Calculated outward shift of the neighbours and maximum shift of a host atom of point defects in crystals that contain magnesium

Using PBEsol in the unnamed plane-wave code, outward shift of the neighbours and maximum shift of a host atom were calculated for 8 point defects in crystals that contain magnesium, and the table gives the results.

```
crystal     crystal structure                                                                  defect  mean outward shift of neighbours (Å)  max. shift of a host atom (Å)
MgHfFe2Re2                 Pm                              Re vacancy (site 3 of 4), cell of 35 atoms                                   0.0                            0.1
MgZnO2                   R-3m  Zn vacancy, −1.5% biaxial strain in the (0001) plane, cell of 27 atoms                                   0.1                            0.1
MgCr2O4              I4_1/amd                                             O vacancy, cell of 27 atoms                                  -0.1                            0.1
MgIn7                   Fm-3m                   In vacancy (next to 10 In and 2 Mg), cell of 31 atoms                                  -0.1                            0.1
Mg4ZrHfO8                C2/m                       Hf-on-Mg antisite (6-fold site), cell of 28 atoms                                   0.0                            0.1
MgCd5Se6                 P3m1                              Cd vacancy (site 1 of 5), cell of 47 atoms                                  -0.2                            0.2
MgZn5Cd2O8               P3m1                       Zn-on-Cd antisite (site 2 of 2), cell of 48 atoms                                  -0.2                            0.3
MgZn2Te3                 Imm2                                            Mg vacancy, cell of 29 atoms                                  -0.3                            0.3
```

As a rule, a larger maximum shift of a host atom goes with a smaller outward shift of the neighbours in this table. With 0.1 Å, the Zn vacancy in MgZnO2 has the largest outward shift of the neighbours in the table, while the Mg vacancy in MgZn2Te3 has the smallest, -0.3 Å.